We tabulate the band gap and electron affinity for 7 films with (11-20) faces that contain carbon. Every entry was calculated. The method is PBE0@PBE, and the program is GPAW. The geometry of each crystal was first relaxed with PBE.

```json
[
  {"crystal": "TaGaC2(11-20)", "crystal structure": "R3m", "film": "6.9 Å", "band gap (eV)": 2.0, "electron affinity (eV)": 2.940},
  {"crystal": "Al2CS(11-20)", "crystal structure": "R3m", "film": "8.6 Å", "band gap (eV)": 2.1, "electron affinity (eV)": 3.430},
  {"crystal": "SiSnC2(11-20)", "crystal structure": "P3m1", "film": "8.4 Å", "band gap (eV)": 1.7, "electron affinity (eV)": 4.005},
  {"crystal": "ZrCdSeC(11-20)", "crystal structure": "P3m1", "film": "8.0 Å", "band gap (eV)": 2.2, "electron affinity (eV)": 3.094},
  {"crystal": "SiC(11-20)", "crystal structure": "wurtzite", "film": "7.7 Å, H-capped", "band gap (eV)": 4.7, "electron affinity (eV)": 1.404},
  {"crystal": "LiBC(11-20)", "crystal structure": "P6_3/mmc", "film": "6.9 Å", "band gap (eV)": 2.3, "electron affinity (eV)": 2.789},
  {"crystal": "SiC3(11-20)", "crystal structure": "R3m", "film": "5.7 Å", "band gap (eV)": 1.9, "electron affinity (eV)": 4.020}
]
```

The largest band gap belongs to SiC(11-20), with 4.7 eV. The smallest belongs to SiSnC2(11-20), with 1.7 eV. The band gap mostly falls as the electron affinity grows. A few crystals may break this pattern. Al2CS(11-20) and TaGaC2(11-20) go against this tendency. Al2CS(11-20) has the larger electron affinity, 3.430 eV against 2.940 eV. Yet its band gap is larger, 2.1 eV against 2.0 eV.